**Crystals of three elements: calculated elastic constant C13, volume per atom and elastic constant C33**

This memo covers 10 crystals of three elements. Their elastic constant C13, volume per atom and elastic constant C33 come from MACE-MPA-0 calculations run in MACE and are given in the table that follows.

| crystal | C13 (GPa) | volume per atom (Å³) | C33 (GPa) |
|---|---|---|---|
| TaCrN2 (R-3m) | 248 | 9.55 | 315.7 |
| Nb5VN6 (P-6) | 166 | 11.22 | 461.4 |
| Ta2NbN3 (P-6m2) | 234 | 10.90 | 777.7 |
| TiNbSi4 (I4/mmm) | 123 | 16.49 | 248.1 |
| TiRuO4 (I4_1md) | 174 | 10.85 | 322.7 |
| Cu4SnAs10 (R3m) | 33 | 22.88 | 88.7 |
| Al2Co9Ge (P4/mmm) | 160 | 11.35 | 201.0 |
| Zn3Te2S (I-4m2) | 40 | 26.56 | 65.3 |
| MnFe2Co9 (P4/mmm) | 132 | 11.26 | 170.1 |
| LiBiO2 (R-3m) | 28 | 13.96 | 91.7 |

- Of the crystals listed, Zn3Te2S has the largest volume per atom (26.56 Å³) and TaCrN2 has the smallest volume per atom (9.55 Å³).
- Sorting by elastic constant C13 and by volume per atom gives broadly opposite orders, since crystals with a higher elastic constant C13 tend to have a smaller volume per atom.
- When Zn3Te2S and LiBiO2 are compared, the tendency is reversed: Zn3Te2S has the higher elastic constant C13, 40 GPa against 28 GPa, yet its volume per atom is larger, 26.56 Å³ against 13.96 Å³.
- Averaged over the 3 crystals that contain nitrogen, the volume per atom is 10.56 Å³, compared with 16.19 Å³ for the remaining crystals.